The table lists density and maximum zone-centre phonon frequency without LO shift for 14 crystals that contain tin, calculated with PET-MAD-S 1.6 in UPET 0.3.1.

```
crystal,density (g/cm³),"max. phonon at Γ, no LO shift (cm⁻¹)"
Mo4Ge3Sn (R3m),8.407,305.6
Si5Ge8Sn3 (Pmm2),4.663,386.8
CuAu2Sn (P2_1/m),13.408,175.2
Sn4PbTe4Se (I4mm),6.551,127.0
Si7Ge2Sn7 (P3m1),4.573,458.9
WGe2SnO8 (Cmm2),7.510,780.7
Ge11Sn (P3m1),5.278,283.6
HgSnBi2 (R3m),7.941,160.1
AgAuPd2Sn2 (P-3m1),11.472,153.7
ZrNiSn (half-Heusler),7.805,220.1
Si6GeSn3 (R3m),4.042,465.0
Si2GeSn (Pm),4.242,456.7
LaPt2Sn (P4/mmm),12.550,145.4
InAuPdSn (P3m1),10.505,183.8
```

Crystals with a higher maximum zone-centre phonon frequency without LO shift tend to have a lower density. The tendency fails for InAuPdSn compared with Sn4PbTe4Se. Its maximum zone-centre phonon frequency without LO shift is higher (183.8 cm⁻¹ against 127.0 cm⁻¹), but its density is higher (10.505 g/cm³ against 6.551 g/cm³). A further exception is WGe2SnO8 compared with Si5Ge8Sn3. The maximum zone-centre phonon frequency without LO shift of WGe2SnO8 (780.7 cm⁻¹) is higher than that of Si5Ge8Sn3 (386.8 cm⁻¹), but its density (7.510 g/cm³) is higher than that of Si5Ge8Sn3 (4.663 g/cm³). The 3 crystals that contain gold have a mean density of 11.795 g/cm³, the others one of 6.687 g/cm³. The density is highest for CuAu2Sn (13.408 g/cm³) and lowest for Si6GeSn3 (4.042 g/cm³).